# Table of electron affinity, ionisation energy and band gap for films with (010) faces

In this exercise we look at 7 films with (010) faces. Their electron affinity, ionisation energy and band gap were calculated with PBE+D3, using GPAW 26.7.0, and are listed in the table. Before these calculations, the structures had been relaxed with another method, PBE.

| crystal | crystal structure | film | electron affinity (eV) | ionisation energy (eV) | band gap (eV) |
|---|---|---|---|---|---|
| BaSeS(010) | Cc | 4.9 Å | 3.6 | 5.3 | 1.7 |
| CuAgGeSe3(010) | Cm | 4.1 Å | 3.8 | 4.8 | 1.0 |
| ZnBe3O4(010) | Amm2 | 17.0 Å | 4.0 | 6.5 | 2.5 |
| Ga2Te3(010) | Cc | 12.9 Å | 4.0 | 4.6 | 0.6 |
| AlGa2As2N(010) | Imm2 | 7.7 Å | 4.3 | 4.4 | 0.2 |
| Al6As5P(010) | Cm | 18.1 Å | 4.4 | 5.4 | 1.0 |
| Ge2N2O(010) | Cmc2_1 | 11.7 Å | 4.9 | 6.6 | 1.7 |

A higher ionisation energy mostly goes with a larger band gap in this table. Al6As5P(010) goes against this tendency. Its ionisation energy is higher than that of BaSeS(010) (5.4 eV against 5.3 eV), yet its band gap, 1.0 eV, is smaller than the 1.7 eV of BaSeS(010). At the top of the range of ionisation energy is Ge2N2O(010) with 6.6 eV. At the bottom is AlGa2As2N(010) with 4.4 eV.